## Calculated density and elastic constant C11 of crystals of the Cu3Au type that contain palladium

We consider here 8 crystals of the Cu3Au type that contain palladium, whose density and elastic constant C11 were computed with PBE in VASP 6.6.1 and are listed in the table that follows.

| crystal | density (g/cm³) | C11 (GPa) |
|---|---|---|
| ScPd3 | 9.39 | 197.4 |
| Cd3Pd | 9.52 | 96.4 |
| Co3Pd | 9.71 | 266.6 |
| FePd3 | 10.60 | 224.6 |
| CoPd3 | 10.89 | 220.3 |
| Pd3Sn | 11.04 | 207.2 |
| Pd3Ru | 11.74 | 272.6 |
| PdPt3 | 18.53 | 287.1 |

- The extremes of density are found in PdPt3 (18.53 g/cm³) and ScPd3 (9.39 g/cm³).
- A higher density tends to accompany a higher elastic constant C11 in this table.
- Compare Pd3Sn with Co3Pd: the density is higher for Pd3Sn (11.04 g/cm³, against 9.71 g/cm³), whereas the elastic constant C11 is lower (207.2 GPa, against 266.6 GPa).